### Crystals of two elements: volume per atom and density

The table lists the volume per atom and density of 14 crystals of two elements, calculated with r2SCAN in the unnamed code. The mean atomic mass in the table is not a calculated result but follows directly from the formula.

```
crystal	structure	volume per atom (Å³)	mean atomic mass (u)	density (g/cm³)
MoN	NiAs type	9.957	54.98	9.17
MoN	P6_3/mmc	9.988	54.98	9.14
TaN	NiAs type	10.596	97.48	15.28
BaB6	Pm-3m	11.103	28.88	4.32
ScN	rock salt	11.376	29.48	4.30
ZnO	wurtzite	11.809	40.69	5.72
Ni3Sn4	C2/m	17.731	92.99	8.71
InAg5	P-62m	17.946	109.03	10.09
Zr2Si	P-62m	19.835	70.18	5.88
GaIn	Cmmm	22.191	92.27	6.90
HgS	zinc blende	26.047	116.33	7.42
La2S3	P-3m1	26.924	74.80	4.61
SnPb3	I-42d	31.236	185.08	9.84
HgTe	zinc blende	35.507	164.09	7.67
```

The volume per atom ranges from 9.957 Å³ for MoN (NiAs type) to 35.507 Å³ for HgTe. The volume per atom and the mean atomic mass tend to rise together: a larger volume per atom usually goes with a higher mean atomic mass. The tendency does not hold for Zr2Si and TaN. Although the volume per atom of Zr2Si is larger (19.835 Å³ against 10.596 Å³), its mean atomic mass is lower (70.18 u against 97.48 u).